# Computed values of formation energy and density for crystals that contain gallium

For 9 crystals that contain gallium, the formation energy and density were calculated with PBE, using VASP. The results are given in the table below. The mean atomic mass is given by the formula of each crystal and does not come from the calculations.

```json
[
  {"crystal": "Ga4InSb5", "structure": "Imm2", "mean atomic mass (u)": 100, "formation energy (eV/atom)": -0.15, "density (g/cm³)": 5.33},
  {"crystal": "GaCd2CuSe4", "structure": "I-42m", "mean atomic mass (u)": 84, "formation energy (eV/atom)": -0.53, "density (g/cm³)": 5.36},
  {"crystal": "AlGaO3", "structure": "Cc", "mean atomic mass (u)": 29, "formation energy (eV/atom)": -2.36, "density (g/cm³)": 3.63},
  {"crystal": "Sc8AlGaN10", "structure": "P-1", "mean atomic mass (u)": 30, "formation energy (eV/atom)": -1.60, "density (g/cm³)": 4.46},
  {"crystal": "Ga4AsP3", "structure": "P3m1", "mean atomic mass (u)": 56, "formation energy (eV/atom)": -0.39, "density (g/cm³)": 4.30},
  {"crystal": "Al2GaInCu4O8", "structure": "P2/m", "mean atomic mass (u)": 39, "formation energy (eV/atom)": -1.60, "density (g/cm³)": 5.58},
  {"crystal": "Ga2In3As4P", "structure": "R3m", "mean atomic mass (u)": 81, "formation energy (eV/atom)": -0.26, "density (g/cm³)": 5.07},
  {"crystal": "Ga8Sb3As2P3", "structure": "Pm", "mean atomic mass (u)": 73, "formation energy (eV/atom)": -0.25, "density (g/cm³)": 4.88},
  {"crystal": "AlGa5SbAs5", "structure": "P2", "mean atomic mass (u)": 73, "formation energy (eV/atom)": -0.32, "density (g/cm³)": 4.89}
]
```

Among these crystals, the formation energy of Ga4InSb5 is the highest, at -0.15 eV/atom. That of AlGaO3 is the lowest, at -2.36 eV/atom. The mean atomic mass broadly follows the formation energy: where the formation energy is higher, the mean atomic mass is mostly higher too. One exception concerns Ga8Sb3As2P3 and GaCd2CuSe4. The formation energy is higher for Ga8Sb3As2P3 (-0.25 eV/atom) than for GaCd2CuSe4 (-0.53 eV/atom), while the mean atomic mass of Ga8Sb3As2P3, at 73 u, is lower than that of GaCd2CuSe4, at 84 u. Averaged over the 4 crystals that contain aluminium, the formation energy is -1.47 eV/atom. For the remaining crystals the mean is -0.32 eV/atom.